## Computed maximum atomic spin moment and gap between filled and empty levels for point defects in crystals that contain nitrogen

Here we compare 14 point defects in crystals that contain nitrogen by their maximum atomic spin moment and gap between filled and empty levels. Every value comes from an SCAN calculation in VASP 6.6.1. The atomic positions and cell shapes are relaxed beforehand with PBEsol.

\begin{tabular}{lrrrr}
\hline
crystal & crystal structure & defect & max. spin moment of an atom (μB) & gap between filled and empty levels (eV) \\
\hline
Al2GaN3 & Cm & Hg-doped, cell of 36 atoms & 0.30 & 0.00 \\
Sc3In2N5 & C2/m & Pb-doped, cell of 30 atoms & 0.18 & 0.00 \\
ScInN2 & R-3m & Ge-doped, cell of 28 atoms & 0.24 & 0.00 \\
InN & zinc blende & In vacancy, cell of 31 atoms & 0.50 & 0.00 \\
Ge3Sn3N8 & Pm & Ge vacancy (site 2 of 3), cell of 27 atoms & 0.79 & 0.00 \\
Ca2ZnN2 & I4/mmm & N vacancy, cell of 24 atoms & 0.04 & 0.00 \\
Al2GaInN4 & Pm & Hg-doped, cell of 32 atoms & 0.32 & 0.00 \\
Ge3N4 & Fd-3m & Ge vacancy (6-fold site), cell of 27 atoms & 0.48 & 0.00 \\
Si3Ge3N8 & Cc & B-doped, cell of 28 atoms & 0.24 & 0.00 \\
Ga3AlN4 & Amm2 & Al vacancy, cell of 31 atoms & 0.53 & 0.05 \\
ScAl2GaN4 & Pm & N vacancy (next to 1 Al, 1 Ga and 2 Sc), cell of 31 atoms & 0.16 & 0.67 \\
BN & – & Ge-doped, sheet, cell of 32 atoms & 0.36 & 0.97 \\
Si2GeN4 & Cc & N interstitial, cell of 29 atoms & 0.35 & 1.26 \\
Hf5GeN8 & Pm & 12.5\% C & 0.40 & 1.36 \\
\hline
\end{tabular}

The largest maximum atomic spin moment belongs to the Ge vacancy in Ge3Sn3N8 (0.79 μB) and the smallest to the N vacancy in Ca2ZnN2 (0.04 μB). In these crystals, the maximum atomic spin moment does not follow the gap between filled and empty levels in any clear way. The 3 crystals that contain scandium have a mean maximum atomic spin moment of 0.19 μB, while the others average 0.39 μB.